Results for crystals that contain tin: volume per atom and Debye temperature

Calculations with SevenNet-l3i5, carried out in SevenNet, provide the volume per atom and Debye temperature of the 17 crystals that contain tin listed below.

```
crystal                volume per atom (Å³)  elastic Debye temperature (K)
Mg2SiSnN4 (C2)                        12.51                         601.39
AlGaSnO5 (P2/m)                       11.70                         534.50
BaCaSn2O6 (P4/mmm)                    14.06                         502.54
KLaSn2O6 (P4/mmm)                     13.84                         502.25
Ca3Hf4SnO12 (Im-3)                    13.32                         478.41
BaHf2SnO6 (P4/mmm)                    14.53                         423.25
ZrSnPb2O6 (P4/mmm)                    14.46                         407.63
ZnSnO3 (R32)                          11.92                         401.85
ZrHf2SnO8 (Cm)                        14.36                         349.14
Li2Sn2O5 (Ccc2)                       15.78                         296.36
ZnCdSn2O4 (P4/mmm)                    14.36                         283.24
TiSnS4 (Pc)                           19.81                         280.04
Zn2CdSnO4 (P1)                        14.86                         270.61
Cu9Ag3Sn4 (Pm)                        15.72                         185.26
ThPtSn (half-Heusler)                 26.46                         166.05
Ge3SnTe2S2 (Pm)                       27.06                         149.03
CuAu3Sn4 (C2/m)                       22.71                         146.26
```

In general, crystals with a larger volume per atom have a lower Debye temperature, although the relation is not strict. One exception is BaCaSn2O6, compared with ZnSnO3. Although the volume per atom of BaCaSn2O6 is larger (14.06 Å³ against 11.92 Å³), its Debye temperature (502.54 K) is higher than that of ZnSnO3 (401.85 K).

Another case of this kind is found in BaHf2SnO6 and ZrHf2SnO8. The volume per atom of BaHf2SnO6, 14.53 Å³, is larger than that of ZrHf2SnO8, 14.36 Å³. Nevertheless, the Debye temperature of BaHf2SnO6 (423.25 K) is higher than that of ZrHf2SnO8 (349.14 K). At 601.39 K, the Debye temperature of Mg2SiSnN4 is the highest in this set. That of CuAu3Sn4, at 146.26 K, is the lowest.